Exercise: band gap and effective hole mass for crystals of space group R3m

This exercise uses 11 crystals of space group R3m. Their band gap and effective hole mass come from calculations with optB88-vdW in CP2K. The structures used here come from an earlier relaxation with r2SCAN.

| crystal | band gap (eV) | hole mass (mₑ) |
|---|---|---|
| NaCNO | 4.44 | 2.387 |
| AlGa4N5 | 2.05 | 0.453 |
| Mg3Zn4HgS8 | 1.74 | 0.412 |
| AlGa4P5 | 1.66 | 0.227 |
| Al3In2P5 | 1.25 | 0.305 |
| MgZn4Hg3S8 | 0.76 | 0.275 |
| Zn3CdTe3Se | 0.75 | 0.167 |
| Zn3CdTeSe3 | 0.73 | 0.197 |
| Ga3In2P5 | 0.70 | 0.188 |
| ZnCd4Te5 | 0.64 | 0.150 |
| AlGa4As5 | 0.54 | 0.095 |

As a rule, the effective hole mass is larger in the crystals whose band gap is larger. The rule is not strict. The trend has exceptions. One is AlGa4P5. Its band gap is 1.66 eV, above the 1.25 eV of Al3In2P5. But its effective hole mass, 0.227 mₑ, is smaller than the 0.305 mₑ of Al3In2P5.

Keep in mind that calculations of this kind cannot tell us whether every crystal here can be made. Some are known only on paper.